Project table of vanadium-doped crystals with substitution energy and maximum gap near the Fermi level

We ran PBE calculations in CP2K on 16 vanadium-doped crystals and collected their substitution energy and maximum gap near the Fermi level in the table below.

```
crystal      crystal structure                     defect  substitution energy (eV)  max. gap near the Fermi level (eV)
HgTe                    P3_121  V-doped, cell of 24 atoms                     0.336                               0.258
TiSiO4                    Cmmm  V-doped, cell of 24 atoms                     1.885                               0.493
TiGeO4                    Cmmm  V-doped, cell of 24 atoms                     2.132                               0.498
HfGeO4                  I4_1/a  V-doped, cell of 24 atoms                     5.340                               0.949
Ba4Ti2PtO10               Cmce  V-doped, cell of 34 atoms                     2.136                               0.966
HfSi2SnO8                I-4m2  V-doped, cell of 48 atoms                    -1.852                               1.042
TaSbO5                      Pm  V-doped, cell of 28 atoms                    -4.923                               1.056
Si2GeN4                  I-42d  V-doped, cell of 28 atoms                    -1.007                               1.213
Ba2HfTiO6               P4/mmm  V-doped, cell of 40 atoms                     2.535                               1.322
HgWTeO6                P-42_1m  V-doped, cell of 36 atoms                    -3.475                               1.758
ZrHf3O8                   Pmm2  V-doped, cell of 24 atoms                     4.388                               1.920
ZrO2                  P4_2/nmc  V-doped, cell of 24 atoms                     3.907                               1.965
Zr3HfO8                   Pmm2  V-doped, cell of 48 atoms                     3.791                               1.997
TiO2                      Pnma  V-doped, cell of 24 atoms                     2.170                               2.202
Li2Si2O5                  Ccc2  V-doped, cell of 36 atoms                     1.604                               2.570
GaPO4                      I-4  V-doped, cell of 30 atoms                    -0.221                               3.623
```

Of all the entries, V-doped GaPO4 has the largest maximum gap near the Fermi level, at 3.623 eV, and V-doped HgTe has the smallest, at 0.258 eV. Knowing the maximum gap near the Fermi level of a crystal here does not tell you much about its substitution energy.

The defects are neutral, and their energies are for atoms exchanged with the pure elements.